The table below holds 14 crystals of three elements. Its columns give the density, mean nearest-neighbour distance and formation energy. The values come from calculations with PET-OMat-S in UPET.

```
crystal            density (g/cm³)  mean nearest-neighbour distance (Å)  formation energy (eV/atom)
Mg2ZnTe3 (P-3m1)             5.303                               2.9464                     -0.5813
Li4ZrTi3 (I4mm)              2.810                               2.8606                      0.1046
Ag3Pd3Sn2 (Pmm2)            10.321                               2.8508                     -0.2586
CaMnZn (P4/nmm)              4.120                               2.7664                      0.0323
AuPd2Ge (Heusler)           12.316                               2.7644                     -0.2304
Mg3SbH3 (Pm-3m)              2.268                               2.6252                      0.2309
TiCu2Mo (Pmn2_1)             8.040                               2.5927                      0.1495
ZrTiSi4 (Amm2)               4.457                               2.5473                     -0.5937
CaZn2P2 (P-3m1)              3.985                               2.5425                     -0.7112
TaNbP2 (P1)                  8.690                               2.5380                     -0.9542
Al3In9S14 (Pm)               4.394                               2.5178                     -0.5898
Mn3Co2Ni7 (Pmmm)             8.548                               2.5050                     -0.0759
Si5Ge6Sn (P3m1)              4.157                               2.4384                      0.0595
OsBC (P6_3mc)               13.400                               1.8281                      0.5087
```

The density and the mean nearest-neighbour distance show no clear relation in this table. The highest density in the table is that of OsBC. The lowest is that of Mg3SbH3.